Here we have 7 crystals that contain oxygen. For each one the table gives the mean nearest-neighbour distance and minimum direct gap. These are calculated values, from SCAN+rVV10 runs in VASP.

| crystal | structure | mean nearest-neighbour distance (Å) | minimum direct gap (eV) |
|---|---|---|---|
| Ba4CdO5 | I4/m | 2.53 | 2.58 |
| CaO | rock salt | 2.40 | 4.51 |
| BaBiO3 | R-3 | 2.26 | 1.21 |
| HfO2 | P4_2/nmc | 2.04 | 5.34 |
| YAl3O6 | R3 | 1.90 | 5.86 |
| Mg2SiGeO6 | C2/m | 1.87 | 4.49 |
| Cu2O | Pn-3m | 1.83 | 0.81 |

Look at the mean nearest-neighbour distance and minimum direct gap columns side by side. No clear trend appears in this set. For YAl3O6 the minimum direct gap is 5.86 eV. No crystal in the table goes above that. For Cu2O it is 0.81 eV, and none goes below.